# Calculated formation energy and mean nearest-neighbour distance of crystals that contain vanadium

The table below lists the formation energy and mean nearest-neighbour distance of 9 crystals that contain vanadium. All values were calculated with SCAN using GPAW.

```
crystal               formation energy (eV/atom)  mean nearest-neighbour distance (Å)
VFeBi (half-Heusler)                       0.174                                2.535
TaVW2 (Pmmm)                              −0.056                                2.716
VCl (rock salt)                           −0.267                                2.652
VPd3 (Cu3Au type)                         −0.298                                2.736
VRuGe (P-6m2)                             −0.335                                2.519
VC (rock salt)                            −0.519                                2.075
VFeP (half-Heusler)                       −0.709                                2.297
VB2 (P6/mmm)                              −0.728                                1.911
VN (rock salt)                            −1.087                                2.054
```

The mean nearest-neighbour distance of VPd3, 2.736 Å, is the largest in the table, while that of VB2, 1.911 Å, is the smallest. Crystals with a higher formation energy tend to have a larger mean nearest-neighbour distance as well. We should not read too much into this tendency. For VFeBi the formation energy is 0.174 eV/atom and for VPd3 it is −0.298 eV/atom, so VFeBi has the higher formation energy. Its mean nearest-neighbour distance, however, is smaller, at 2.535 Å against 2.736 Å.